**Crystals that contain iron compared by elastic constant C11 and minimum optical phonon frequency**

We calculated the elastic constant C11 and minimum optical phonon frequency of 7 crystals that contain iron. The method was EAM, and the runs were done in LAMMPS 22 Jul 2025. The mean atomic mass is the exception among the columns. It follows from the formula alone.

```
crystal,structure,C11 (GPa),mean atomic mass (u),min. optical phonon at Γ (cm⁻¹)
Fe2NiAg,P3m1,154.75,70,36.9
FePt5,P-3m1,377.53,172,37.3
Fe5W3,Im-3m,350.95,104,104.1
Fe4CoNiPt2,R3m,362.14,91,101.3
Fe4Ni3Pt,I4/mmm,271.87,74,75.9
FePd3,Cu3Au type,242.15,94,134.7
Fe4Ni7Pt5,P-4m2,225.98,101,54.8
```

FePd3 has the highest minimum optical phonon frequency here, 134.7 cm⁻¹. Fe2NiAg has the lowest, 36.9 cm⁻¹. For these crystals, the elastic constant C11 and the minimum optical phonon frequency show no clear link.